Using VASP 6.6.1 with LAK, the ionisation energy, band gap and electron affinity were calculated for 7 films with (100) faces, and the results are gathered in the table. The structures used here come from a prior relaxation with PBE.

```json
[
  {"crystal": "Cd4HgS5(100)", "crystal structure": "I-4m2", "film": "4.2 Å", "ionisation energy (eV)": 6.176, "band gap (eV)": 2.153, "electron affinity (eV)": 4.023},
  {"crystal": "MgSiO3(100)", "crystal structure": "C2/m", "film": "6.3 Å", "ionisation energy (eV)": 8.135, "band gap (eV)": 5.468, "electron affinity (eV)": 2.667},
  {"crystal": "Li4AgCl5(100)", "crystal structure": "I4/mmm", "film": "7.5 Å", "ionisation energy (eV)": 6.628, "band gap (eV)": 3.718, "electron affinity (eV)": 2.910},
  {"crystal": "SiO2(100)", "crystal structure": "P4_32_12", "film": "5.1 Å", "ionisation energy (eV)": 8.998, "band gap (eV)": 6.341, "electron affinity (eV)": 2.656},
  {"crystal": "ZrO2(100)", "crystal structure": "–", "film": "9 Å, Zr at the surface", "ionisation energy (eV)": 5.415, "band gap (eV)": 3.362, "electron affinity (eV)": 2.053},
  {"crystal": "SiGeO4(100)", "crystal structure": "C2", "film": "4.2 Å", "ionisation energy (eV)": 8.556, "band gap (eV)": 4.937, "electron affinity (eV)": 3.619},
  {"crystal": "LaAlO3(100)", "crystal structure": "I4/mcm", "film": "10.8 Å", "ionisation energy (eV)": 6.454, "band gap (eV)": 4.268, "electron affinity (eV)": 2.186}
]
```

The largest electron affinity in the table belongs to Cd4HgS5(100) (4.023 eV), and the smallest to ZrO2(100) (2.053 eV). The electron affinity does not follow the ionisation energy in any clear way across this set.